Table of maximum zone-centre phonon frequency without LO shift and lattice parameter a for crystals of space group P-6m2

For 7 crystals of space group P-6m2, the maximum zone-centre phonon frequency without LO shift and lattice parameter a were calculated with PBE+D3 in SIESTA and collected in the table below.

```json
[
  {"crystal": "GaInS2", "max. phonon at Γ, no LO shift (cm⁻¹)": 337, "a (Å)": 3.7727},
  {"crystal": "Ba3Se2S", "max. phonon at Γ, no LO shift (cm⁻¹)": 246, "a (Å)": 4.5299},
  {"crystal": "MgZnAsF", "max. phonon at Γ, no LO shift (cm⁻¹)": 321, "a (Å)": 4.1141},
  {"crystal": "In2SeS", "max. phonon at Γ, no LO shift (cm⁻¹)": 274, "a (Å)": 4.0191},
  {"crystal": "Al2SeS", "max. phonon at Γ, no LO shift (cm⁻¹)": 485, "a (Å)": 3.6780},
  {"crystal": "MgZnNF", "max. phonon at Γ, no LO shift (cm⁻¹)": 451, "a (Å)": 3.5583},
  {"crystal": "MgZnPF", "max. phonon at Γ, no LO shift (cm⁻¹)": 387, "a (Å)": 3.9768}
]
```

A higher maximum zone-centre phonon frequency without LO shift mostly went together with a smaller lattice parameter a. Not every crystal followed this tendency. MgZnAsF, with a maximum zone-centre phonon frequency without LO shift of 321 cm⁻¹, had a higher maximum zone-centre phonon frequency without LO shift than In2SeS (274 cm⁻¹), yet its lattice parameter a of 4.1141 Å was larger than the 4.0191 Å of In2SeS. Of the crystals listed, Al2SeS had the highest maximum zone-centre phonon frequency without LO shift, 485 cm⁻¹, and Ba3Se2S had the lowest maximum zone-centre phonon frequency without LO shift, 246 cm⁻¹.